The density and maximum zone-centre phonon frequency without LO shift shown below were computed for 10 crystals that contain carbon using rVV10 in the unnamed plane-wave code. The mean atomic mass is not a result of the calculations but follows directly from the chemical formula.

```
crystal              mean atomic mass (u)  density (g/cm³)  max. phonon at Γ, no LO shift (cm⁻¹)
H4C5 (P2_1/c)                         7.1             1.28                               3108.65
PH5C4SO4 (P-1)                       12.0             1.68                               3093.01
H2C3S2 (P2_1/c)                      14.6             1.78                               3139.69
H2C4SN (P2_1/c)                      12.0             1.74                               3136.17
H3C4S (P2_1/c)                       10.4             1.51                               3164.14
H4C8N (P-1)                           8.8             1.44                               3124.04
H2C5S2BrN2 (P2_1/c)                  19.5             2.17                               3140.29
H2C11OF4 (P-1)                       12.6             1.98                               3145.20
FeC5O5 (C2/c)                        17.8             1.95                               2072.27
AsH5C4SO4 (P-1)                      14.9             2.08                               3091.96
```

For these crystals, the maximum zone-centre phonon frequency without LO shift and the mean atomic mass appear to vary independently of one another.